### Crystals that contain cobalt and their calculated degree of spin polarisation near the Fermi level, maximum atomic spin moment and density of states near the Fermi level

The following table reports calculated values of the degree of spin polarisation near the Fermi level, maximum atomic spin moment and density of states near the Fermi level for 12 crystals that contain cobalt, obtained at the PBE level in CP2K. Before these calculations, all structures were relaxed using LDA.

| crystal | structure | degree of spin polarisation (%) | max. spin moment of an atom (μB) | DOS within 0.2 eV of the Fermi level (states/eV per atom) |
|---|---|---|---|---|
| CoWAs | P4/nmm | 8.4 | 0.3 | 0.8 |
| CoRuAs | P4/nmm | 24.1 | 0.9 | 0.9 |
| LiCdCo4Au2 | Pmmm | 69.9 | 1.7 | 1.0 |
| Co2Pd | CdI2 type | 58.9 | 1.8 | 0.8 |
| Mn2FeCoB4 | Pm | 49.0 | 1.8 | 0.5 |
| Fe7Co | Im-3m | 31.0 | 2.4 | 0.8 |
| Fe2CoCu | Pmmm | 37.9 | 2.5 | 0.8 |
| FeCoNi2 | Cm | 62.9 | 2.7 | 0.8 |
| Fe3CoNiPt | P3m1 | 46.4 | 2.7 | 0.8 |
| Fe3Co4Pt | I4/mmm | 50.8 | 2.8 | 0.6 |
| Fe2Co2Pt | I4mm | 44.1 | 2.8 | 0.6 |
| Mn2Co4GeSb | R-3m | 94.3 | 3.5 | 0.2 |

The largest maximum atomic spin moment in the set belongs to Mn2Co4GeSb (3.5 μB), and the smallest to CoWAs (0.3 μB). On the whole, the density of states near the Fermi level and the maximum atomic spin moment move in opposite directions: where the density of states near the Fermi level is higher, the maximum atomic spin moment is usually smaller. One pair that goes against it is FeCoNi2 and Mn2FeCoB4. Although FeCoNi2 has the higher density of states near the Fermi level, 0.8 states/eV per atom compared with 0.5 states/eV per atom, its maximum atomic spin moment of 2.7 μB is larger than the 1.8 μB of Mn2FeCoB4. Another case runs against the tendency. Although the density of states near the Fermi level of LiCdCo4Au2 (1.0 states/eV per atom) is higher than that of CoWAs (0.8 states/eV per atom), its maximum atomic spin moment, at 1.7 μB, is larger than the 0.3 μB found for CoWAs. A mean maximum atomic spin moment of 2.5 μB is found for the 7 crystals that contain iron, whereas the others reach an average of 1.6 μB.